## Computed mean nearest-neighbour distance and surface energy of selected films that contain copper

Table contents: mean nearest-neighbour distance and surface energy of 11 films that contain copper, from EAM calculations performed with LAMMPS.

| crystal | crystal structure | film | mean nearest-neighbour distance (Å) | surface energy (J/m²) |
|---|---|---|---|---|
| NiCu2(100) | Immm | 5.0 Å | 2.4818 | 1.8 |
| NiCu(11-20) | R-3m | 8.7 Å | 2.4892 | 2.8 |
| Ni2Cu5(11-20) | R-3m | 6.3 Å | 2.4953 | 2.5 |
| CoCu5Pt(010) | Cm | 6.5 Å | 2.4981 | 2.1 |
| CoCuPt(11-20) | P3m1 | 5.3 Å | 2.5030 | 2.4 |
| NiCu5(100) | C2/m | 18.4 Å | 2.5303 | 1.5 |
| Cu3AgPt(11-20) | R3m | 8.2 Å | 2.5377 | 1.7 |
| CoCuAg2(110) | P4mm | 5.8 Å | 2.5443 | 1.2 |
| AlCu8(110) | I4/mmm | 10.8 Å | 2.5471 | 1.4 |
| TiCu(100) | P4/nmm | 7.8 Å | 2.6001 | 1.7 |
| ZrAlCu2(110) | Heusler | 6.6 Å | 2.6776 | 1.7 |

The surface energy of NiCu(11-20), 2.8 J/m², is the maximum of the set. The minimum, 1.2 J/m², belongs to CoCuAg2(110). A higher surface energy is mostly accompanied by a smaller mean nearest-neighbour distance. ZrAlCu2(110) deviates from this trend: its surface energy (1.7 J/m²) exceeds that of CoCuAg2(110) (1.2 J/m²), yet its mean nearest-neighbour distance (2.6776 Å) is larger than that of CoCuAg2(110) (2.5443 Å). Another exception concerns Ni2Cu5(11-20) and NiCu2(100). Although Ni2Cu5(11-20) has the higher surface energy of the two (2.5 J/m² against 1.8 J/m²), the mean nearest-neighbour distance of Ni2Cu5(11-20) is larger (2.4953 Å against 2.4818 Å).